### Electron affinity and band gap of films with (11-20) faces

The table lists the electron affinity and band gap of 9 films with (11-20) faces, calculated with LDA in SIESTA 5.4.2. Structures come from an earlier relaxation with HSE06.

```
crystal	crystal structure	film	electron affinity (eV)	band gap (eV)
ZnHgS2(11-20)	R3m	5.9 Å	4.279	1.75
CuScO2(11-20)	R-3m	9.6 Å	2.330	2.41
Zn2Cd2SeS3(11-20)	R3m	4.0 Å	3.611	2.51
Mg3N2(11-20)	R-3c	5.4 Å	2.337	0.35
ZnInAsTe(11-20)	R3m	4.3 Å	3.621	1.76
MgSnPbSe3(11-20)	P3m1	4.1 Å	3.354	1.78
ZnInAsSe(11-20)	R3m	12.5 Å	4.346	1.02
RbGaSbH(11-20)	P3m1	6.5 Å	2.680	0.99
BaMg2As2(11-20)	P-3m1	13.4 Å	2.670	1.27
```

There is no clear link between electron affinity and band gap here. CuScO2(11-20) (2.330 eV) and Mg3N2(11-20) (2.337 eV) hardly differ in electron affinity, but their band gap is 2.41 eV and 0.35 eV. Of all entries, Zn2Cd2SeS3(11-20) has the largest band gap (2.51 eV) and Mg3N2(11-20) the smallest band gap (0.35 eV). Of the crystals, 3 contain magnesium. Their mean band gap is 1.13 eV, against 1.74 eV for the others.